For 9 tungsten-doped crystals, the density of states near the Fermi level, change in volume per atom and distance to the site's neighbours were computed with r2SCAN+rVV10. The program used was the unnamed code. The table summarises the results.

| crystal | crystal structure | defect | DOS within 0.4 eV of the Fermi level (states/eV per atom) | change in volume (%) | mean distance to neighbours (Å) |
|---|---|---|---|---|---|
| Ta3Au | Pm-3n | W-doped, cell of 32 atoms | 1.1 | −0.422 | 2.9977 |
| ZrRu | CsCl type | W-doped, cell of 32 atoms | 0.4 | −1.121 | 2.7490 |
| VRu | CsCl type | W-doped, cell of 32 atoms | 1.3 | 1.011 | 2.7246 |
| V3Co | Pm-3n | W-doped, cell of 32 atoms | 1.0 | 0.832 | 2.7024 |
| CrIr3 | Cu3Au type | W-doped, cell of 32 atoms | 0.7 | 0.743 | 2.6993 |
| Ge2Sb2Te5 | P-3m1 | W-doped, cell of 36 atoms | 0.4 | −1.675 | 2.6748 |
| Cr23C6 | Fm-3m | W-doped, cell of 29 atoms | 0.8 | 1.531 | 2.5778 |
| Fe | bcc | W-doped, cell of 32 atoms | 0.7 | −0.016 | 2.5072 |
| Ti7TaC4 | R3m | W-doped, cell of 48 atoms | 0.6 | −0.735 | 2.0880 |

In most cases, a crystal whose density of states near the Fermi level is higher also has a change in volume per atom that is larger. The tendency does not hold for every pair. Compare W-doped Ta3Au and W-doped CrIr3: W-doped Ta3Au has the higher density of states near the Fermi level (1.1 states/eV per atom against 0.7 states/eV per atom), while its change in volume per atom is smaller (−0.422 % against 0.743 %). Among these crystals, the change in volume per atom is largest for W-doped Cr23C6 and smallest for W-doped Ge2Sb2Te5, with values of 1.531 % and −1.675 % respectively.